### Computed band gaps for crystals that contain indium

We ran rVV10 in VASP on 14 crystals that contain indium. What came out is the band gaps you see in the table. Before these runs, the structures had already been relaxed, using PBEsol. One column doesn't come from the calculations: the mean atomic mass. You get that from the formula.

```
crystal     structure  mean atomic mass (u)  band gap (eV)
YAlInN3          P3m1                    45           1.63
In7Au4Sb         Amm2                   143           0.00
Sc2GaInSe6         R3                    75           0.27
AlInSn4C2       P-6m2                    80           0.00
AlGaIn2As4        I-4                    78           0.26
AlGaInN3         P2_1                    42           1.67
In2CS            P3m1                    68           0.00
AlIn2AsN2          Pm                    60           0.00
In3Ag2           C2/m                   112           0.00
YGa2InN4        I-4m2                    50           0.23
In2Si2O7         C2/m                    36           2.84
AlGaIn2N4         I-4                    48           0.95
AlGaIn2P4         I-4                    56           1.40
InCuSe2         I-42d                    84           0.00
```

Follow one element down its group: AlGaIn2N4 0.95 eV, AlGaIn2P4 1.40 eV, AlGaIn2As4 0.26 eV. The band gap neither rises nor falls the whole way. Put the band gap next to the mean atomic mass. Mostly, when one goes up, the other goes down. But look at AlGaIn2As4 and AlIn2AsN2. AlGaIn2As4 has the larger band gap, 0.26 eV against 0.00 eV. Yet its mean atomic mass is higher: 78 u against 60 u.